Volume per atom and band gap of crystals of space group P1

For this exercise I calculated the volume per atom and band gap of 9 crystals of space group P1 with PBE, running GPAW 26.7.0, and collected the results in the table below.

| crystal | volume per atom (Å³) | band gap (eV) |
|---|---|---|
| Co2Ni2SiGe3 | 13.11 | 0.00 |
| TaNbMo2As8 | 17.79 | 0.00 |
| Si16Ge3C | 19.66 | 0.35 |
| Ga4Se3S3 | 24.31 | 1.15 |
| Ga2Se2S | 24.94 | 1.10 |
| In2CuSe3Br | 29.44 | 0.56 |
| CsSrCl3 | 37.30 | 5.00 |
| CsSrBr3 | 43.77 | 4.18 |
| CsSrI3 | 54.95 | 3.66 |

I see a tendency for band gap and volume per atom to go up together, with some exceptions. Compare Ga4Se3S3 with In2CuSe3Br: with band gap values of 1.15 eV and 0.56 eV, the band gap of Ga4Se3S3 is larger. Its volume per atom, however, is smaller, at 24.31 Å³ against 29.44 Å³. If I take only the 3 crystals that contain strontium, the mean volume per atom is 45.34 Å³. Without them it is 21.54 Å³. Take the series CsSrCl3 37.30 Å³, CsSrBr3 43.77 Å³, CsSrI3 54.95 Å³. One element goes down its group step by step, and each step raises the volume per atom.